## Lattice parameter a and elastic constant C11 of crystals of space group P6_3mc

Listed are 12 crystals of space group P6_3mc and their lattice parameter a and elastic constant C11. The calculations used PBE and were carried out in the unnamed plane-wave code.

```
crystal  a (Å)  C11 (GPa)
ZnS       3.85        117
HfTiSbP   3.73        179
CdO       3.64        120
TaC       3.43        305
ZrSiC2    3.38        264
MgO       3.27        184
ZnO       3.27        188
ScNbInC   3.25        255
NbSiC2    3.22        359
TaSiC2    3.22        382
Ti2AlN3   3.21        306
WC        3.16        289
```

TaSiC2 has the highest elastic constant C11 in the table, 382 GPa. The lowest elastic constant C11 belongs to ZnS, at 117 GPa. There is a broad trend in the table. A higher elastic constant C11 tends to go with a smaller lattice parameter a, though not in every case. TaC and ScNbInC go against this. Although TaC has the higher elastic constant C11 of the two (305 GPa and 255 GPa), its lattice parameter a of 3.43 Å is larger than the 3.25 Å of ScNbInC. Splitting the table helps here. The 6 crystals that contain carbon have a mean elastic constant C11 of 309 GPa, the others one of 182 GPa.